## Computed values for crystals that contain nitrogen: density and volume per atom

This table gives calculated values of the density and volume per atom for 13 crystals that contain nitrogen. The calculations were carried out with PET-OMat-S+D3(BJ) in UPET 0.3.1.

```
crystal,structure,density (g/cm³),volume per atom (Å³)
AlB5N6,P-62m,2.425,9.4
P3N5,Imm2,3.669,9.2
LiYNCl,R3m,3.824,15.8
NaFeN,P6_3mc,4.099,12.5
Sc3AlGaN5,I4mm,4.791,10.5
Y2GaN3,R3,5.210,15.4
YAlInN3,P2_1,5.305,14.2
Al2Ga2InN5,Cm,5.329,11.8
Al2Ga3InN6,Cm,5.430,11.8
Sc2InN3,I4/mmm,5.816,11.7
AlIn2N3,R3,6.000,13.8
GaInN2,Pmc2_1,6.537,13.5
Ga3InN4,Cmmm,7.593,10.4
```

Sorting the crystals by volume per atom reveals no consistent pattern in their density. The density of a crystal equals the mean atomic mass divided by the volume per atom. With the mass in u and the volume in Å³, multiplying by 1.6605 gives the density in g/cm³. Averaged over the 7 crystals that contain indium, the density is 6.001 g/cm³. For the remaining crystals the mean is 4.003 g/cm³. The highest density in the table belongs to Ga3InN4 (7.593 g/cm³), while AlB5N6 has the lowest (2.425 g/cm³). Although Sc3AlGaN5 and Ga3InN4 are almost equal in volume per atom, at 10.5 Å³ and 10.4 Å³, their density differs markedly: 4.791 g/cm³ against 7.593 g/cm³.